Using VASP with rev-vdW-DF2, we calculated the band gap, mean nearest-neighbour distance, formation energy and lattice parameter c of 8 crystals of space group P-62m that contain nitrogen. The results are tabulated here.

```
crystal,band gap (eV),mean nearest-neighbour distance (Å),formation energy (eV/atom),c (Å)
AlBN2,2.6,1.5569,-1.0274,6.431
Al5BN6,2.2,1.6944,-1.0298,5.899
GaInN2,0.3,1.9068,0.1575,7.022
InBN2,1.1,1.6363,-0.1440,6.194
AlB5N6,3.8,1.4896,-1.1676,6.410
B6P5N,0.4,1.7231,-0.0760,7.535
GaBN2,2.3,1.5653,-0.6119,6.510
BSbN2,0.0,1.6780,0.3366,5.730
```

Where the band gap is larger, the mean nearest-neighbour distance is usually smaller. An exception is B6P5N, whose band gap of 0.4 eV exceeds that of BSbN2 (0.0 eV), yet whose mean nearest-neighbour distance (1.7231 Å) is larger than that of BSbN2 (1.6780 Å). Across the set, mean nearest-neighbour distance spans 1.4896 Å (AlB5N6) to 1.9068 Å (GaInN2). Down the group in the series AlBN2 1.5569 Å, GaBN2 1.5653 Å, InBN2 1.6363 Å, mean nearest-neighbour distance rises at each step.